**Work function and density of states near the Fermi level for films with (001) faces**

Listed: work function and density of states near the Fermi level of 9 films with (001) faces. All values were calculated with PBEsol in CP2K. The crystal structures had been relaxed beforehand with PBE.

| crystal | crystal structure | film | work function (eV) | DOS within 0.2 eV of the Fermi level (states/eV per atom) |
|---|---|---|---|---|
| TiN(001) | rock salt | 6.4 Å | 3.1 | 0.393 |
| Zr2TiC3(001) | Immm | 19.5 Å | 3.2 | 0.259 |
| Nb4N5(001) | I4/m | 4.3 Å | 3.5 | 0.241 |
| Mo(001) | bcc | 9.5 Å | 3.9 | 0.958 |
| Al2Cu(001) | C2/m | 4.5 Å | 4.7 | 0.437 |
| NiSi(001) | – | 8 Å, Si at the surface | 4.7 | 0.475 |
| PdPtTe2(001) | C2/m | 20.3 Å | 4.7 | 0.548 |
| Ru(001) | fcc | 9.5 Å | 5.1 | 1.514 |
| Ta2Au(001) | – | 10 Å, Au at the surface | 5.2 | 0.948 |

The work function ranges from 3.1 eV for TiN(001) to 5.2 eV for Ta2Au(001). Crystals with a larger work function mostly have a higher density of states near the Fermi level as well. Nb4N5(001) and TiN(001) run against this. Nb4N5(001) has the larger work function (3.5 eV against 3.1 eV), but its density of states near the Fermi level, 0.241 states/eV per atom, is lower than the 0.393 states/eV per atom of TiN(001).